## Densities across crystals that contain nitrogen

Here are 16 crystals that contain nitrogen with their densities. These values come from PBE calculations run in VASP. Keep in mind that the mean atomic mass comes from the formula, not from the calculations.

| crystal | mean atomic mass (u) | density (g/cm³) |
|---|---|---|
| B3N (P-4m2) | 11.61 | 2.9 |
| AlN (Pmmm) | 20.49 | 2.8 |
| AlN (Cmc2_1) | 20.49 | 3.2 |
| MgSi2N2 (P-3m1) | 21.70 | 2.6 |
| Mg3TiN3 (P6/mmm) | 23.26 | 2.8 |
| Si4N (I-43m) | 25.27 | 2.8 |
| GaC2N (Pmm2) | 26.94 | 5.2 |
| Sr2AlPtC6N6 (Fm-3m) | 34.59 | 2.9 |
| MnRuN2 (P-3m1) | 46.01 | 8.4 |
| Ga2PN (I-42d) | 46.11 | 4.9 |
| Ga2N (C222) | 51.15 | 6.1 |
| Y3NbN4 (P6mm) | 51.96 | 3.2 |
| Ga5As3N2 (C2/m) | 60.14 | 5.7 |
| Nb5N (I4/m) | 79.76 | 8.2 |
| TlPdN (P6/mmm) | 108.27 | 10.2 |
| Hf2TaN2 (P4/mmm) | 113.19 | 13.0 |

Density and mean atomic mass broadly move in the same direction in this set: a higher density tends to come with a higher mean atomic mass. For AlN (Cmc2_1) and Si4N, the density is 3.2 g/cm³ and 2.8 g/cm³, and the mean atomic mass is 20.49 u and 25.27 u. Here the crystal with the higher density has the lower mean atomic mass, against the tendency. Why is Si4N less dense than AlN (Cmc2_1) when its atoms are heavier? Each atom takes up more space, 15.2 Å³ against 10.6 Å³, and that more than makes up for the extra mass. A further case is B3N against MgSi2N2. With 2.9 g/cm³ against 2.6 g/cm³, B3N has the higher density, but its mean atomic mass is lower: 11.61 u against 21.70 u. The lower density of MgSi2N2 comes entirely from the room its atoms occupy. The volume per atom is 13.8 Å³, compared with 6.7 Å³ for B3N, which outweighs the heavier atoms of MgSi2N2. In this set, Hf2TaN2 has the highest density, 13.0 g/cm³, and MgSi2N2 the lowest, 2.6 g/cm³. Averaged over the 3 crystals that contain aluminium, the density comes to 3.0 g/cm³, compared with 5.8 g/cm³ for the remaining ones.